**Mean nearest-neighbour distance, work function and density of states near the Fermi level of films that contain hafnium**

The table lists the mean nearest-neighbour distance, work function and density of states near the Fermi level of 12 films that contain hafnium. All values were calculated with PBEsol in Quantum ESPRESSO 7.5.

| crystal | crystal structure | film | mean nearest-neighbour distance (Å) | work function (eV) | DOS within 0.2 eV of the Fermi level (states/eV per atom) |
|---|---|---|---|---|---|
| Hf2Au(001) | I4/mmm | 11.6 Å | 2.916 | 4.1 | 1.4 |
| Zr3HfN4(11-20) | P-6m2 | 7.9 Å | 2.161 | 3.8 | 0.6 |
| HfN(001) | rock salt | 13.5 Å | 2.198 | 2.4 | 0.3 |
| HfNi(010) | – | 15 Å, Hf at the surface | 2.603 | 4.0 | 0.7 |
| ZrHfN2(11-20) | P-6m2 | 7.9 Å | 2.156 | 3.9 | 0.5 |
| Zr2HfNbN4(11-20) | P-6m2 | 4.6 Å | 2.065 | 3.7 | 0.8 |
| HfTi2(100) | C2/m | 4.8 Å | 2.659 | 4.2 | 1.6 |
| Zr2HfN3(001) | Immm | 19.3 Å | 2.216 | 3.0 | 0.4 |
| HfAs(11-20) | P6_3/mmc | 3.8 Å | 2.620 | 4.7 | 0.5 |
| HfTi2V2N5(001) | Immm | 22.4 Å | 2.047 | 3.1 | 0.6 |
| Hf4C3N(11-20) | R-3m | 4.9 Å | 2.229 | 3.6 | 0.5 |
| Hf2Ti9In(0001) | – | 7 Å, Hf at the surface | 2.835 | 4.3 | 1.7 |

Where the mean nearest-neighbour distance was larger, the work function was mostly larger too. Not every pair followed it. Hf2Au(001) had a larger mean nearest-neighbour distance than HfAs(11-20) (2.916 Å against 2.620 Å), but a work function of 4.1 eV, which was smaller than the 4.7 eV of HfAs(11-20). Another exception was found for HfN(001), which had a larger mean nearest-neighbour distance than Zr2HfNbN4(11-20) (2.198 Å and 2.065 Å) but a work function that was smaller (2.4 eV and 3.7 eV). The mean nearest-neighbour distance was largest for Hf2Au(001) and smallest for HfTi2V2N5(001), with values of 2.916 Å and 2.047 Å. HfN(001) and Hf4C3N(11-20) showed that a similar mean nearest-neighbour distance (2.198 Å against 2.229 Å) need not mean a similar work function: they had 2.4 eV and 3.6 eV.